Listed below are 7 point defects in crystals that contain oxygen with their maximum gap near the Fermi level and defect formation energy. All values were calculated with PBE, using SIESTA.

```json
[
  {"crystal": "SnO2", "crystal structure": "P4_2/mnm", "defect": "O interstitial, cell of 25 atoms", "max. gap near the Fermi level (eV)": 0.581, "defect formation energy (eV)": 4.6},
  {"crystal": "LiAgO", "crystal structure": "P-42m", "defect": "O vacancy (next to 2 Ag and 2 Li), cell of 23 atoms", "max. gap near the Fermi level (eV)": 1.343, "defect formation energy (eV)": 2.6},
  {"crystal": "AlGaIn2O6", "crystal structure": "R3", "defect": "Ga-on-Al antisite, cell of 40 atoms", "max. gap near the Fermi level (eV)": 1.886, "defect formation energy (eV)": 3.0},
  {"crystal": "MgGa2O4", "crystal structure": "spinel", "defect": "Ga vacancy, cell of 27 atoms", "max. gap near the Fermi level (eV)": 2.409, "defect formation energy (eV)": 9.0},
  {"crystal": "LaYO3", "crystal structure": "Cm", "defect": "O vacancy (site 1 of 3), +4.5% biaxial strain in the (10-10) plane, cell of 29 atoms", "max. gap near the Fermi level (eV)": 2.681, "defect formation energy (eV)": 6.6},
  {"crystal": "BaSrMgWO6", "crystal structure": "F-43m", "defect": "Sr vacancy, cell of 39 atoms", "max. gap near the Fermi level (eV)": 2.841, "defect formation energy (eV)": 8.6},
  {"crystal": "Mg2SiO4", "crystal structure": "spinel", "defect": "Si vacancy, cell of 55 atoms", "max. gap near the Fermi level (eV)": 4.297, "defect formation energy (eV)": 15.6}
]
```

As a rule, though with exceptions, a crystal with a larger maximum gap near the Fermi level here also has a higher defect formation energy. One exception: the O vacancy in LiAgO has a larger maximum gap near the Fermi level than the O interstitial in SnO2, 1.343 eV against 0.581 eV, but a lower defect formation energy, 2.6 eV against 4.6 eV. Among the crystals, the 3 that contain magnesium average 3.182 eV in maximum gap near the Fermi level. The others average 1.623 eV. Defect energies here are for neutral defects, with atoms exchanged with the pure elements.